Calculated lattice parameter a, band gap and density for crystals of space group Fm-3m

This table holds lattice parameter a, band gap and density for 7 crystals of space group Fm-3m. The values come from MS2 calculations in VASP.

```
crystal    a (Å)  band gap (eV)  density (g/cm³)
InPd6Sn     7.94            0.0            11.55
InCu6Sn     7.56            0.0             9.46
Ba2MnWO6    8.19            0.6             7.37
Ba2ZrHfO6   8.35            3.6             7.30
Ba2TiSnO6   8.12            3.2             6.66
Li6MgI8    11.93            4.1             4.23
Li6MgCl8   10.20            7.0             2.18
```

Density and band gap mostly move in opposite directions here. Compare Ba2ZrHfO6 and Ba2TiSnO6: the density is 7.30 g/cm³ against 6.66 g/cm³, the band gap 3.6 eV against 3.2 eV, so Ba2ZrHfO6 combines a higher density with a band gap that is larger. For Ba2MnWO6 and Ba2ZrHfO6, the density is close (7.37 g/cm³, 7.30 g/cm³), while the band gap is not (0.6 eV, 3.6 eV). Mean band gap: 1.1 eV for the 3 crystals that contain tin, 3.8 eV for the rest.